### Table of density and lattice parameter c for crystals of space group P31c

Each of the 8 crystals of space group P31c in the table was calculated with PET-MAD-S 1.6 in UPET, and the rows give the resulting density and lattice parameter c.

```json
[
  {"crystal": "Sn3N4", "density (g/cm³)": 5.8, "c (Å)": 6.584},
  {"crystal": "Si3P4", "density (g/cm³)": 2.4, "c (Å)": 7.048},
  {"crystal": "Ge3P4", "density (g/cm³)": 3.7, "c (Å)": 7.180},
  {"crystal": "Ge3As4", "density (g/cm³)": 4.9, "c (Å)": 7.478},
  {"crystal": "Si3N4", "density (g/cm³)": 3.2, "c (Å)": 5.624},
  {"crystal": "Ge3Sb4", "density (g/cm³)": 5.3, "c (Å)": 8.001},
  {"crystal": "Si3As4", "density (g/cm³)": 3.9, "c (Å)": 7.321},
  {"crystal": "Ge3N4", "density (g/cm³)": 5.3, "c (Å)": 5.938}
]
```

Of all crystals in the table, Sn3N4 has the highest density, at 5.8 g/cm³, and Si3P4 the lowest, at 2.4 g/cm³. For this set of crystals, knowing the lattice parameter c says little about the density. Moving one element down its group gives the series Si3N4 3.2 g/cm³, Ge3N4 5.3 g/cm³, Sn3N4 5.8 g/cm³, and the density rises throughout.